The following table contains the ionisation energy, electron affinity and minimum direct gap of 8 films with (0001) faces. None of the values are measured. They were obtained from calculations with LAK in VASP 6.6.1. The atomic positions and cell shapes were optimized in advance with another method, PBE.

```
crystal          crystal structure                     film  ionisation energy (eV)  electron affinity (eV)  minimum direct gap (eV)
Ge(0001)                  P6_3/mmc         13.3 Å, H-capped                     4.6                     3.9                      0.7
Rh2S3(0001)                   R-3c                    7.9 Å                     5.3                     4.9                      0.7
Si3N4(0001)                 P6_3/m                    7.3 Å                     6.0                     3.6                      2.4
Sn3N4(0001)                 P6_3/m                    6.9 Å                     6.1                     5.5                      0.6
Lu2SeO2(0001)                    –  12 Å, Se at the surface                     6.3                     4.8                      1.9
Al2O3(0001)                   R-3c                    8.7 Å                     7.0                     1.6                      5.5
Mg2TiSiO6(0001)                  –   9 Å, Si at the surface                     7.7                     3.7                      4.0
SiO2(0001)                  P3_221                    7.4 Å                     8.8                     4.7                      4.1
```

The electron affinity and the minimum direct gap tend to move in opposite directions: most crystals with a larger electron affinity have a smaller minimum direct gap. Not every pair follows this rule. With 4.7 eV against 3.6 eV, SiO2(0001) has a larger electron affinity than Si3N4(0001), but its minimum direct gap is larger: 4.1 eV compared with 2.4 eV.